The following table gives density of states near the Fermi level and net spin moment per atom for each of 9 crystals of space group P-3m1, as calculated at the PBEsol level in SIESTA.

| crystal | DOS within 0.2 eV of the Fermi level (states/eV per atom) | net moment per atom (μB) |
|---|---|---|
| Sr2CrGeO6 | 0.48 | 0.2 |
| SrMn2As2 | 0.77 | 1.0 |
| VPtTe4 | 0.62 | 0.3 |
| InFe2Rh3 | 1.02 | 1.4 |
| Fe3Co2Ni | 1.22 | 2.1 |
| MnCoPd | 1.27 | 1.4 |
| CrAg2O2 | 0.48 | 0.5 |
| Sr2ReGeO6 | 0.26 | 0.2 |
| Co3Cu | 0.76 | 1.2 |

There is a general tendency for the net spin moment per atom to be larger in crystals whose density of states near the Fermi level is higher. Against this trend, SrMn2As2 has a higher density of states near the Fermi level than Co3Cu (0.77 states/eV per atom versus 0.76 states/eV per atom), and still the net spin moment per atom of SrMn2As2 is smaller: 1.0 μB against 1.2 μB. The 3 crystals that contain cobalt have a mean net spin moment per atom of 1.6 μB, the others one of 0.6 μB.